# Calculated density and volume per atom for elemental crystals

The table below lists density and volume per atom for 9 elemental crystals. All values were calculated with revPBE+D3(BJ) in VASP.

| crystal | structure | density (g/cm³) | volume per atom (Å³) |
|---|---|---|---|
| W | bcc | 19.5 | 15.7 |
| Ta | hcp | 16.7 | 18.0 |
| Pd | bcc | 12.2 | 14.5 |
| Co | hcp | 9.4 | 10.4 |
| Ni | bcc | 9.3 | 10.5 |
| Sb | hcp | 8.1 | 25.1 |
| Sb | bcc | 8.0 | 25.4 |
| Sb | Pm-3m | 7.2 | 28.2 |
| C | diamond | 3.6 | 5.6 |

In this set, the density doesn't follow the volume per atom in any clear direction. Density follows from two numbers. One is the mean atomic mass, the other is the volume per atom. Their ratio, times 1.6605, is the density in g/cm³ when mass is in u and volume in Å³. Split the table by whether the crystals contain antimony. The 3 that do average 26.2 Å³ in volume per atom, the others 12.4 Å³. For volume per atom, Sb (Pm-3m) is at the top with 28.2 Å³. C is at the bottom with 5.6 Å³.